## Table of Young's modulus, mean nearest-neighbour distance, transverse speed of sound and minimum optical phonon frequency for crystals of space group P-6m2

For this table I ran LAMMPS with EAM on 12 crystals of space group P-6m2 and took their Young's modulus, mean nearest-neighbour distance, transverse speed of sound and minimum optical phonon frequency from the output.

```
crystal   Young's modulus (GPa)  mean nearest-neighbour distance (Å)  transverse speed of sound (km/s)  min. optical phonon at Γ (cm⁻¹)
Co3Cu                     170.0                                2.504                               2.7                               88
Fe2CoNi                   124.8                                2.513                               2.3                               81
AlCo2Ag                   123.0                                2.692                               2.5                               79
CoCu3                     138.8                                2.534                               2.4                               72
CoNi2Pd                   144.1                                2.516                               2.4                               69
Fe3Pd                     110.0                                2.570                               2.1                               65
NiAg3                      93.9                                2.739                               1.9                               53
Fe2Pd                     117.2                                2.596                               2.1                               45
Fe9Ni                      78.8                                2.547                               1.9                               30
CoNi4Pd5                  129.0                                2.651                               2.1                               28
CoNiPd                    130.3                                2.441                               2.2                              -52
Al3Cu5                     37.0                                2.456                               1.5                              -81
```

- I see a general trend: a higher transverse speed of sound usually comes with a higher Young's modulus.
- AlCo2Ag and CoNiPd don't fit the trend. Although AlCo2Ag has the higher transverse speed of sound (2.5 km/s versus 2.2 km/s), its Young's modulus is lower: 123.0 GPa against 130.3 GPa.
- Split by whether they contain cobalt, the crystals give mean Young's moduli of 137.1 GPa (those 7) and 87.4 GPa (the rest).

If you see a negative frequency in the table, please read it as an imaginary one. I take that as a sign that the structure is not stable in this form.